Elastic constant C13 and elastic constant C33 in crystals of space group P6_3mc

For 10 crystals of space group P6_3mc, we calculated the elastic constant C13 and elastic constant C33 with GFN1-xTB, using tblite 0.8.0. The results are collected in the table that follows.

| crystal | C13 (GPa) | C33 (GPa) |
|---|---|---|
| Ge3C | 58 | 201.32 |
| B4P3N | 53 | 516.74 |
| SiSn | 43 | 114.77 |
| SiGe | 41 | 149.21 |
| Ga2InP3 | 40 | 153.80 |
| In3As2P | 40 | 104.90 |
| Al3As2P | 36 | 136.97 |
| Ga2InAs3 | 35 | 125.18 |
| Ga4SbAs3 | 30 | 117.21 |
| WSeS | 12 | 88.26 |

Of all the crystals in the table, B4P3N has the highest elastic constant C33, at 516.74 GPa, and WSeS has the lowest, at 88.26 GPa. There is a general tendency in the table for a higher elastic constant C13 to go along with a higher elastic constant C33. One exception is SiSn. Its elastic constant C13 of 43 GPa is higher than the 36 GPa of Al3As2P, but its elastic constant C33, at 114.77 GPa, is lower than that of Al3As2P, at 136.97 GPa.